Exercise: Young's modulus, volume per atom and bulk modulus for a set of crystals of space group Cm

The table below lists the Young's modulus, volume per atom and bulk modulus of 10 crystals of space group Cm, all calculated with MACE-MPA-0 in MACE 0.3.16.

```
crystal,Young's modulus (GPa),volume per atom (Å³),bulk modulus (GPa)
Mg5HgTe2Se3S,40.9,29.38,41
Al2GaIn4BSb8,49.0,31.40,45
Ga4InSb2As3,66.2,27.32,51
Si4SnC,67.9,19.75,71
Al5NiCu2Ag2,118.4,15.19,103
Mg2Zn2CdO5,97.3,13.11,108
ScZnAu6,51.9,17.79,116
Zn5CoO6,108.2,12.38,131
FeNiB,291.8,8.94,227
TaNb3V2C3,224.5,13.08,240
```

Crystals with a higher Young's modulus tend, on the whole, to have a smaller volume per atom. Compare Al2GaIn4BSb8 with Mg5HgTe2Se3S. The Young's modulus of Al2GaIn4BSb8 is higher (49.0 GPa against 40.9 GPa), while its volume per atom is larger (31.40 Å³ against 29.38 Å³). No crystal in the table exceeds the Young's modulus of FeNiB, which is 291.8 GPa, and none falls below that of Mg5HgTe2Se3S, which is 40.9 GPa.